### Computed substitution energy and density of states near the Fermi level for a set of platinum-doped crystals

For 7 platinum-doped crystals, the substitution energy and density of states near the Fermi level were calculated with PBE, using Quantum ESPRESSO. The results are given in the table below.

```
crystal,crystal structure,defect,substitution energy (eV),DOS within 0.4 eV of the Fermi level (states/eV per atom)
MnPd,CsCl type,"Pt-doped, cell of 32 atoms",-0.08,0.55
LaRu2,cubic Laves,"Pt-doped, cell of 24 atoms",-1.77,1.34
Au,hcp,"Pt-doped, cell of 36 atoms",0.12,0.29
TaCo2,cubic Laves,"Pt-doped, cell of 24 atoms",-0.24,1.41
Ag,P6_3/mmc,"Pt-doped, cell of 36 atoms",0.08,0.30
Fe7Co,Im-3m,"Pt-doped, cell of 32 atoms",-0.28,0.73
Ti3Ir,Pm-3n,"Pt-doped, cell of 32 atoms",-0.34,1.32
```

At the upper end of the density of states near the Fermi level values is Pt-doped TaCo2, with 1.41 states/eV per atom. At the lower end is Pt-doped Au, with 0.29 states/eV per atom. The substitution energy and the density of states near the Fermi level mostly move in opposite directions. A crystal with a higher substitution energy usually has a lower density of states near the Fermi level. Compare Pt-doped TaCo2 and Pt-doped Ti3Ir: the substitution energy is higher for Pt-doped TaCo2 (−0.24 eV as opposed to −0.34 eV), yet the density of states near the Fermi level of Pt-doped TaCo2 is higher, at 1.41 states/eV per atom against 1.32 states/eV per atom.

The defects are neutral, and their energies are given for atoms exchanged with the pure elements.